Outward shift of the neighbours, defect formation energy and maximum shift of a host atom for a set of mercury vacancies

Using SevenNet 0.13.0 with SevenNet-0, I obtained outward shift of the neighbours, defect formation energy and maximum shift of a host atom for 6 mercury vacancies. These are listed in the table.

| crystal | crystal structure | defect | mean outward shift of neighbours (Å) | defect formation energy (eV) | max. shift of a host atom (Å) |
|---|---|---|---|---|---|
| Mg3HgO4 | Cmmm | Hg vacancy, cell of 31 atoms | 0.029 | 0.64 | 0.135 |
| Zn2Hg2SeS3 | P3m1 | Hg vacancy (next to 1 S and 3 Se), cell of 31 atoms | −0.311 | 0.65 | 0.412 |
| Hg2TeS | P-4m2 | Hg vacancy, −0.5% biaxial strain in the (001) plane, cell of 31 atoms | −0.182 | 0.60 | 0.452 |
| Mg5Hg3 | P6_3/mcm | Hg vacancy, cell of 31 atoms | −0.040 | 0.85 | 0.121 |
| Cd3Hg3Te4Se2 | P3m1 | Hg vacancy (site 2 of 3), cell of 35 atoms | −0.006 | 1.34 | 0.171 |
| Be2Hg5Te7 | R3m | Hg vacancy (site 4 of 5), cell of 41 atoms | −0.390 | 0.45 | 0.423 |

Of all the crystals, the Hg vacancy in Cd3Hg3Te4Se2 has the highest defect formation energy, at 1.34 eV, and the Hg vacancy in Be2Hg5Te7 has the lowest, at 0.45 eV. In most cases a higher defect formation energy goes along with a smaller maximum shift of a host atom.

An exception is the Hg vacancy in Zn2Hg2SeS3: its defect formation energy (0.65 eV) is higher than that of the Hg vacancy in Mg3HgO4 (0.64 eV), yet its maximum shift of a host atom (0.412 Å) is larger than that of the Hg vacancy in Mg3HgO4 (0.135 Å). The Hg vacancy in Mg3HgO4 and the Hg vacancy in Zn2Hg2SeS3 have nearly the same defect formation energy (0.64 eV and 0.65 eV), but clearly different maximum shifts of a host atom: 0.135 Å and 0.412 Å. I treat the defects as neutral and give their energies for exchange of atoms with the pure elements.